This table gives the maximum atomic spin moment and density of states near the Fermi level of 11 point defects in crystals that contain bismuth, as obtained from PBEsol calculations carried out in VASP.

| crystal | crystal structure | defect | max. spin moment of an atom (μB) | DOS within 0.4 eV of the Fermi level (states/eV per atom) |
|---|---|---|---|---|
| Gd2BiO2 | I4/mmm | 25% F | 6.735 | 0.688 |
| Ba2Mn2Bi2O | P6_3/mmc | 25% Ga | 4.079 | 0.404 |
| TiFe2BiO6 | R3 | Co-doped, cell of 40 atoms | 3.832 | 0.527 |
| Co2CuBiO4 | C2/m | Mn-doped, cell of 32 atoms | 3.354 | 0.350 |
| In2Ni6BiSb | Pmm2 | 16.7% Mn | 2.423 | 0.717 |
| FeBi2 | I4/mcm | Cd-doped, cell of 24 atoms | 2.419 | 0.902 |
| GaFe6Bi | P-6m2 | Fe vacancy (site 1 of 2), cell of 23 atoms | 2.312 | 0.827 |
| RbFe2Bi2 | I4/mmm | 25% Sb | 2.225 | 0.541 |
| TiNiBi2Se6 | R3 | Bi vacancy (site 2 of 2), cell of 29 atoms | 0.876 | 0.548 |
| KRu2BiO6 | Imm2 | 8.33% N | 0.569 | 0.533 |
| InCo3BiS2 | R-3m | Ge-doped, cell of 28 atoms | 0.219 | 0.573 |

We find no clear connection between the density of states near the Fermi level and the maximum atomic spin moment for these crystals.